## Films with (110) faces that contain antimony compared by surface energy and mean nearest-neighbour distance

The rows hold 12 films with (110) faces that contain antimony. Their surface energy and mean nearest-neighbour distance are calculated values, obtained with MACE-MPA-0 in MACE.

| crystal | crystal structure | film | surface energy (J/m²) | mean nearest-neighbour distance (Å) |
|---|---|---|---|---|
| SnSb(110) | rock salt | 4.3 Å | 0.192 | 2.92 |
| InSb(110) | zinc blende | 9.4 Å | 0.391 | 2.84 |
| MgAgSb(110) | half-Heusler | 11.4 Å | 0.553 | 2.80 |
| BaSrPt2Sb6(110) | Amm2 | 5.3 Å | 0.244 | 2.80 |
| Li3Sb(110) | Fm-3m | 11.5 Å | 0.566 | 2.75 |
| ZnSnSb2(110) | I-42d | 8.9 Å | 0.372 | 2.70 |
| GaSb(110) | zinc blende | 6.5 Å | 0.419 | 2.64 |
| LuNiSb(110) | half-Heusler | 10.9 Å | 1.127 | 2.63 |
| ZrCoSb(110) | half-Heusler | 6.5 Å | 1.523 | 2.57 |
| MnCoSb(110) | half-Heusler | 8.2 Å | 1.129 | 2.48 |
| MnNiSb(110) | half-Heusler | 4.2 Å | 1.060 | 2.47 |
| BSbO4(110) | I4_1/amd | 8.9 Å | 0.937 | 1.60 |

Crystals with a higher surface energy tend to have a smaller mean nearest-neighbour distance. Exceptions exist. Take ZrCoSb(110): its surface energy, 1.523 J/m², is higher than that of BSbO4(110), 0.937 J/m². Yet its mean nearest-neighbour distance, 2.57 Å, is larger than that of BSbO4(110), 1.60 Å.